### Calculated elastic constant C12, elastic constant C13 and elastic constant C44 of crystals of space group P4/mmm

This table lists the elastic constant C12, elastic constant C13 and elastic constant C44 of 13 crystals of space group P4/mmm, which I calculated with PET-OMat-S in UPET.

| crystal | C12 (GPa) | C13 (GPa) | C44 (GPa) |
|---|---|---|---|
| VWN2 | 392 | 177 | 20.61 |
| CuIr | 188 | 187 | 93.12 |
| TiTa2Co9 | 176 | 174 | 160.78 |
| Nb5WSi4 | 169 | 124 | 3.48 |
| Mn2Fe4CoPt | 163 | 165 | 104.41 |
| Ti2MnIr | 117 | 126 | 80.62 |
| Zn2AlCu3 | 114 | 110 | 86.78 |
| CuAg2Rh | 93 | 114 | 63.86 |
| ZnNi | 90 | 136 | 105.72 |
| Co2Cu2N | 88 | 124 | 64.40 |
| Fe2Ni2Ir5Si | 83 | 176 | 142.10 |
| Ti3Zn5 | 80 | 82 | 84.90 |
| Mn3Zn2Tl | 57 | 56 | 49.54 |

Crystals with a higher elastic constant C13 mostly have a higher elastic constant C12 as well. Against this tendency, the elastic constant C12 of Fe2Ni2Ir5Si (83 GPa) is lower than that of Nb5WSi4 (169 GPa), although Fe2Ni2Ir5Si has a higher elastic constant C13 (176 GPa against 124 GPa). For VWN2 I get an elastic constant C13 of 177 GPa and for Fe2Ni2Ir5Si one of 176 GPa, nearly the same. The elastic constant C12, however, is 392 GPa for VWN2 and 83 GPa for Fe2Ni2Ir5Si. I find the highest elastic constant C12 for VWN2 (392 GPa) and the lowest elastic constant C12 for Mn3Zn2Tl (57 GPa).